Table of surface energy and mean nearest-neighbour distance: films with (111) faces

This memo covers 15 films with (111) faces. Their surface energy and mean nearest-neighbour distance were calculated with UPET 0.3.1 using PET-OMat-S, and the results are tabulated below.

```
crystal       crystal structure    film  surface energy (J/m²)  mean nearest-neighbour distance (Å)
Nb3Sn(111)           Cu3Au type   9.6 Å                  1.555                                2.881
Th3Na(111)           Cu3Au type   8.6 Å                  0.757                                3.457
NbZn3(111)           Cu3Au type   9.1 Å                  1.697                                2.681
Cs2SnI6(111)              Fm-3m   7.0 Å                  0.025                                3.160
Au(111)                     fcc   9.4 Å                  0.636                                2.930
Cr(111)                     bcc   7.3 Å                  3.592                                2.326
LiZn(111)                 Fd-3m   7.1 Å                  0.669                                2.584
Al2Pt(111)         antifluorite  13.6 Å                  1.056                                2.545
Co(111)                     fcc  15.9 Å                  2.062                                2.461
Mo(111)                     bcc   9.9 Å                  2.985                                2.586
Mg2Sn(111)         antifluorite   7.9 Å                  0.432                                2.887
MgZr3(111)           Cu3Au type   5.1 Å                  1.319                                2.976
FeNi3(111)           Cu3Au type  10.2 Å                  2.089                                2.466
Ni(111)                     fcc  10.2 Å                  2.045                                2.462
CeAl3(111)           Cu3Au type  14.9 Å                  0.956                                2.964
```

There is a general tendency for the surface energy to be lower where the mean nearest-neighbour distance is larger. Compare MgZr3(111) with LiZn(111): mean nearest-neighbour distance 2.976 Å against 2.584 Å, surface energy 1.319 J/m² against 0.669 J/m². Here the larger mean nearest-neighbour distance comes with a higher surface energy, contrary to the tendency.